This table holds the elastic constant C44, elastic constant C11 and minimum optical phonon frequency for 12 crystals that contain lithium. None of it is measured: the numbers were computed with PET-OMAD-S, using UPET 0.3.1.

| crystal | C44 (GPa) | C11 (GPa) | min. optical phonon at Γ (cm⁻¹) |
|---|---|---|---|
| Li2O (antifluorite) | 56.59 | 203.7 | 441.92 |
| LiZnP (half-Heusler) | 59.57 | 130.6 | 236.81 |
| Li3Sb (Fm-3m) | 44.10 | 43.3 | 175.23 |
| LiZnSb (half-Heusler) | 31.41 | 76.1 | 152.32 |
| Li2InPt (F-43m) | 42.55 | 87.1 | 134.71 |
| Ca2LiGe (F-43m) | 2.58 | 25.4 | 104.38 |
| LiAlPI (R3m) | 7.39 | 39.4 | 68.02 |
| Na2LiCuSe2 (P-6m2) | 16.14 | 97.6 | 62.72 |
| Li2PbAsP (P4mm) | 6.17 | 53.1 | 52.13 |
| Li6MgZn (P4/mmm) | 17.67 | 41.0 | 45.35 |
| Li2Ge5 (P4/mbm) | 39.96 | 89.8 | 27.80 |
| LiAgSe (P4/mmm) | 0.21 | 39.8 | −73.86 |

The minimum optical phonon frequency ranges from −73.86 cm⁻¹ for LiAgSe up to 441.92 cm⁻¹ for Li2O. Where the minimum optical phonon frequency is higher, the elastic constant C44 is usually higher too. For Ca2LiGe and Li2Ge5 the rule breaks down. The minimum optical phonon frequency is 104.38 cm⁻¹ for Ca2LiGe and 27.80 cm⁻¹ for Li2Ge5, while the elastic constant C44 is 2.58 GPa for Ca2LiGe and 39.96 GPa for Li2Ge5, so the elastic constant C44 of Ca2LiGe is lower. A negative number in this phonon table stands for an imaginary frequency. When one appears, the structure is not stable in this form.